For 12 crystals that contain oxygen, basal-plane lattice thermal conductivity at 300 K and shear modulus were calculated with PBEsol using Quantum ESPRESSO 7.5. The results are given below.

```
crystal	structure	basal-plane lattice thermal conductivity at 300 K (W/(m K))	shear modulus (GPa)
CaSiO3	R-3c	5.16	35
LaOF	R-3m	8.02	54
CaLi2GeO4	I-42m	7.84	47
AgBO2	I-42d	7.63	84
NaBO2	I-42d	10.47	93
LiGaO2	I4_1/amd	8.88	92
Mg2ZnO3	I4/mmm	20.48	105
La2SeO2	P-3m1	11.15	51
BeO	wurtzite	361.50	154
Al2CO	R-3m	15.36	128
CaGeO3	R-3c	2.16	34
CaZnC2O6	R-3	4.09	40
```

The basal-plane lattice thermal conductivity at 300 K ranges from 2.16 W/(m K) for CaGeO3 to 361.50 W/(m K) for BeO. A higher shear modulus mostly goes with a higher basal-plane lattice thermal conductivity at 300 K in this table. AgBO2 and La2SeO2 do not follow this tendency. AgBO2 has the higher shear modulus (84 GPa against 51 GPa), but its basal-plane lattice thermal conductivity at 300 K is lower (7.63 W/(m K) against 11.15 W/(m K)).